Using VASP and r2SCAN, the mean nearest-neighbour distance, Fermi velocity and density were calculated for 9 crystals of space group Cmcm, as listed in the table below. The mean atomic mass in the table is not a calculated result. It follows directly from the formula.

```json
[
  {"crystal": "NbSi", "mean atomic mass (u)": 60.5, "mean nearest-neighbour distance (Å)": 2.5017, "mean Fermi velocity (×10⁵ m/s)": 5.495, "density (g/cm³)": 6.6},
  {"crystal": "MoP", "mean atomic mass (u)": 63.5, "mean nearest-neighbour distance (Å)": 2.3936, "mean Fermi velocity (×10⁵ m/s)": 5.335, "density (g/cm³)": 7.5},
  {"crystal": "MgSi", "mean atomic mass (u)": 26.2, "mean nearest-neighbour distance (Å)": 2.5608, "mean Fermi velocity (×10⁵ m/s)": 7.409, "density (g/cm³)": 2.4},
  {"crystal": "ZrNi", "mean atomic mass (u)": 75.0, "mean nearest-neighbour distance (Å)": 2.6383, "mean Fermi velocity (×10⁵ m/s)": 3.549, "density (g/cm³)": 7.5},
  {"crystal": "HfPt", "mean atomic mass (u)": 186.8, "mean nearest-neighbour distance (Å)": 2.7301, "mean Fermi velocity (×10⁵ m/s)": 4.473, "density (g/cm³)": 16.7},
  {"crystal": "NiP", "mean atomic mass (u)": 44.8, "mean nearest-neighbour distance (Å)": 2.2668, "mean Fermi velocity (×10⁵ m/s)": 6.881, "density (g/cm³)": 6.1},
  {"crystal": "MoC", "mean atomic mass (u)": 54.0, "mean nearest-neighbour distance (Å)": 2.1330, "mean Fermi velocity (×10⁵ m/s)": 6.186, "density (g/cm³)": 7.9},
  {"crystal": "LaPt", "mean atomic mass (u)": 167.0, "mean nearest-neighbour distance (Å)": 3.0445, "mean Fermi velocity (×10⁵ m/s)": 5.559, "density (g/cm³)": 11.0},
  {"crystal": "Ga", "mean atomic mass (u)": 69.7, "mean nearest-neighbour distance (Å)": 2.6925, "mean Fermi velocity (×10⁵ m/s)": 13.773, "density (g/cm³)": 6.4}
]
```

The mean atomic mass mostly rises along with the mean nearest-neighbour distance. It does not hold for MgSi and MoP. Here the crystal with the larger mean nearest-neighbour distance, MgSi (2.5608 Å against 2.3936 Å), is also the one whose mean atomic mass is lower (26.2 u against 63.5 u). The mean nearest-neighbour distance ranges from 2.1330 Å for MoC up to 3.0445 Å for LaPt.